# Calculated lattice parameter a, effective hole mass, density and minimum direct gap of crystals with the cubic perovskite structure

For 6 crystals with the cubic perovskite structure, we calculated lattice parameter a, effective hole mass, density and minimum direct gap with AM05 in SIESTA 5.4.2. The results are in the table.

```
crystal	a (Å)	hole mass (mₑ)	density (g/cm³)	minimum direct gap (eV)
TaAgO3	3.95	1.57	9.1	2.12
PbTiO3	3.94	0.42	8.3	1.61
AgNbO3	3.96	1.54	6.7	1.51
CsGeBr3	5.54	0.05	4.4	0.50
CaSiO3	3.58	0.86	4.2	4.64
CsGeCl3	5.28	0.08	3.5	0.82
```

A larger lattice parameter a tends to go with a smaller minimum direct gap. TaAgO3 and PbTiO3 break the trend. With 3.95 Å, the lattice parameter a of TaAgO3 is larger than the 3.94 Å of PbTiO3. The minimum direct gap of TaAgO3 is larger, though: 2.12 eV against 1.61 eV. Of all crystals here, CaSiO3 has the largest minimum direct gap (4.64 eV) and CsGeBr3 the smallest minimum direct gap (0.50 eV).